A comparison of density of states near the Fermi level and work function in single layers

For each of 11 single layers, the density of states near the Fermi level and work function given in the table were obtained from r2SCAN calculations carried out with GPAW. Structural relaxation was carried out beforehand with a different method, PBE.

| crystal | DOS within 0.2 eV of the Fermi level (states/eV per atom) | work function (eV) |
|---|---|---|
| WMoTe4 | 0.14 | 4.6 |
| HfMoSe4 | 0.49 | 5.9 |
| NbSnTe4 | 0.30 | 5.2 |
| ZrWS4 | 0.52 | 6.2 |
| TaTe2 | 0.90 | 5.0 |
| TaO2 | 0.88 | 7.0 |
| Ta2CS2 | 0.26 | 5.5 |
| ReWTe4 | 0.31 | 4.5 |
| Ga2Te2S | 0.35 | 5.2 |
| ReTe2 | 0.60 | 4.0 |
| Nb2PdSe2S4 | 0.15 | 5.7 |

The highest density of states near the Fermi level in the table belongs to TaTe2, with 0.90 states/eV per atom. At the other end of the range lies WMoTe4, with 0.14 states/eV per atom. No clear relation between density of states near the Fermi level and work function is apparent in this table. Of the crystals in the table, 3 contain tantalum. Their density of states near the Fermi level averages 0.68 states/eV per atom, against 0.36 states/eV per atom for the others.